# Maximum atomic spin moment and maximum gap near the Fermi level of point defects in crystals that contain magnesium

The maximum atomic spin moment and maximum gap near the Fermi level given here for 10 point defects in crystals that contain magnesium were obtained by calculation, with HSE06 as the method and VASP as the code. A prior relaxation with PBEsol provided the crystal structures on which these calculations are based.

```
crystal	crystal structure	defect	max. spin moment of an atom (μB)	max. gap near the Fermi level (eV)
Mg2SiO4	Imma	Mg vacancy (site 2 of 3), cell of 27 atoms	0.71	4.728
MgI2	–	Mg vacancy, sheet, cell of 35 atoms	0.14	4.191
MgTe	wurtzite	P-doped, cell of 36 atoms	0.16	2.931
Cs2Mg2I3Br3	Pm	11.1% Te	0.42	2.483
Mg2SeS	R-3m	As-doped, cell of 32 atoms	0.30	2.243
MgGeO3	Cm	25% Cu	0.75	1.996
MgZnSe2	R3m	12.5% P	0.30	1.936
MgZnO2	I-42d	Mg vacancy, +0.75% biaxial strain in the (001) plane, cell of 31 atoms	0.42	1.826
SrMg2Sb2	P-3m1	close pair of Al dopants, cell of 30 atoms	0.00	1.018
Mg3SbAs	Pm	Sn-doped, cell of 30 atoms	0.26	0.326
```

No clear connection between the maximum gap near the Fermi level and the maximum atomic spin moment can be seen in these results. Among all entries, the Mg vacancy in Mg2SiO4 shows the largest maximum gap near the Fermi level and Sn-doped Mg3SbAs the smallest maximum gap near the Fermi level, with values of 4.728 eV and 0.326 eV respectively.